This table holds 8 crystals of three elements. Each row gives the mean nearest-neighbour distance and formation energy, calculated with SevenNet-0 in SevenNet.

```
crystal	mean nearest-neighbour distance (Å)	formation energy (eV/atom)
ZrSnO4 (C2)	1.9664	-2.206
HfAgSn (half-Heusler)	2.9107	0.204
MgZn2O3 (C222)	1.9956	-1.860
MgZn3S4 (P3m1)	2.3683	-0.954
LiAlF4 (P-43m)	1.7464	-3.223
V6SnPb (Pm-3)	2.5493	0.110
AlCuSe2 (R3m)	2.3914	-0.579
BaGe2O5 (P-1)	1.9211	-2.013
```

The mean nearest-neighbour distance ranges from 1.7464 Å for LiAlF4 to 2.9107 Å for HfAgSn. As a rule, a larger mean nearest-neighbour distance comes with a higher formation energy. The rule is a tendency, not a law. An exception is ZrSnO4 against BaGe2O5: ZrSnO4 has the larger mean nearest-neighbour distance of the two (1.9664 Å against 1.9211 Å), yet its formation energy of -2.206 eV/atom is lower than that of BaGe2O5 (-2.013 eV/atom).